Status of the Drude plasma energy, transverse speed of sound and formation energy calculations for crystals that contain molybdenum

The table below lists the Drude plasma energy, transverse speed of sound and formation energy I have calculated so far for 8 crystals that contain molybdenum, using r2SCAN in the unnamed code.

```
crystal   structure  Drude plasma energy (eV)  transverse speed of sound (km/s)  formation energy (eV/atom)
ZrNbMo2     Heusler                     8.063                              1.91                     -0.0017
Ti3Cu2Mo     P4/mmm                     4.288                              2.46                     -0.0927
TaNbMo2        Cmm2                     7.189                              2.63                     -0.0680
TiMo3          P2/m                     6.522                              3.13                     -0.1055
TaVMoC2         R3m                     5.642                              3.77                     -0.4723
TiTaMoP3       P3m1                     2.048                              3.83                     -0.9536
Mo2SiP        P-6m2                     4.439                              4.25                     -0.5067
WMoSi4         Cmmm                     2.511                              5.00                     -0.3932
```

Broadly, a crystal with a higher formation energy has a lower transverse speed of sound in these results. The trend does not hold for WMoSi4 and TiTaMoP3. Although the formation energy of WMoSi4 is higher (-0.3932 eV/atom compared with -0.9536 eV/atom), its transverse speed of sound of 5.00 km/s is higher than the 3.83 km/s of TiTaMoP3.

I find the highest formation energy for ZrNbMo2, at -0.0017 eV/atom, and the lowest formation energy for TiTaMoP3, at -0.9536 eV/atom. Among the crystals that contain tantalum, 3 in all, the formation energy averages -0.4980 eV/atom, against -0.2200 eV/atom for the others.